We report the minimum direct gap and mean nearest-neighbour distance of 17 films with (11-20) faces. All values were obtained from PBE calculations performed with VASP.

```
crystal            crystal structure    film  minimum direct gap (eV)  mean nearest-neighbour distance (Å)
AlGa2InAs4(11-20)                R3m   4.1 Å                    1.777                                2.455
ZnSiN2(11-20)                   R-3m   7.1 Å                    0.193                                1.910
Al2SbAs(11-20)                   R3m  12.7 Å                    1.177                                2.527
Zn2CdTe3(11-20)                 P3m1   6.7 Å                    1.627                                2.666
ScAlO3(11-20)                    R-3   5.1 Å                    3.373                                1.877
Ga2AsN(11-20)                    R3m   3.6 Å                    2.143                                2.012
In3SbP2(11-20)                  P3m1   8.7 Å                    0.928                                2.609
Zn5SeS4(11-20)                   R3m   3.9 Å                    2.735                                2.282
GaAlN2(11-20)                    R3m   9.5 Å                    2.046                                1.875
GaP(11-20)                      R-3m   7.8 Å                    1.073                                2.287
MgTe(11-20)                 wurtzite   4.6 Å                    3.024                                2.747
ScGaN2(11-20)                   P3m1   8.5 Å                    1.780                                1.963
ScZnInO4(11-20)                  R3m   8.6 Å                    1.719                                2.011
Al2Ga2PN3(11-20)                P3m1   6.6 Å                    1.249                                1.920
In2AsP(11-20)                   P3m1   4.3 Å                    1.908                                2.543
InCuSe2(11-20)                   R3m   6.2 Å                    0.365                                2.451
Al2GaAsP2(11-20)                P3m1   3.9 Å                    2.119                                2.329
```

The largest minimum direct gap in the table, 3.373 eV, belongs to ScAlO3(11-20), and the smallest, 0.193 eV, to ZnSiN2(11-20). The mean nearest-neighbour distance and the minimum direct gap do not appear to be correlated in any systematic way for these crystals. With mean nearest-neighbour distance values of 2.282 Å and 2.287 Å, Zn5SeS4(11-20) and GaP(11-20) are nearly matched, yet their minimum direct gap is 2.735 eV and 1.073 eV, respectively.